**Values of density, minimum optical phonon frequency, formation energy and maximum zone-centre phonon frequency without LO shift for crystals of space group P-6m2 that contain selenium**

Each row of the table is one of 11 crystals of space group P-6m2 that contain selenium. The columns hold density, minimum optical phonon frequency, formation energy and maximum zone-centre phonon frequency without LO shift, and these were computed in UPET with PET-OMat-S.

```
crystal,density (g/cm³),min. optical phonon at Γ (cm⁻¹),formation energy (eV/atom),"max. phonon at Γ, no LO shift (cm⁻¹)"
Nb2SeS,7.3,141.74,-0.72,303.6
Sc2BeP2Se,3.0,58.13,-0.91,906.1
V2SeS,6.1,194.92,-0.67,332.5
BaSrZr2Se6,5.1,-82.60,-1.53,283.4
Y2MgSe4,3.8,30.03,-1.48,287.9
Sc2Te2Se,4.6,51.94,-1.20,295.6
Ti2SeS,5.4,201.14,-1.26,328.2
Co2SeS,6.9,82.47,-0.20,234.4
Ti3SeS2,5.1,150.17,-1.35,352.9
Cu4Te3Se,7.5,20.57,0.01,168.7
V2PSe,6.0,212.37,-0.65,363.6
```

The formation energy and the density tend to move together. A crystal with a higher formation energy usually has a higher density as well. Not every pair fits. Compare Sc2BeP2Se (formation energy -0.91 eV/atom, density 3.0 g/cm³) with BaSrZr2Se6 (formation energy -1.53 eV/atom, density 5.1 g/cm³). The formation energy is higher for Sc2BeP2Se, and yet the density is lower. Of all the crystals here, Cu4Te3Se has the highest density, with 7.5 g/cm³. The lowest density is found for Sc2BeP2Se, with 3.0 g/cm³. Look for negative numbers among the phonon frequencies. They stand for imaginary frequencies, which mean that this form of the structure is not stable.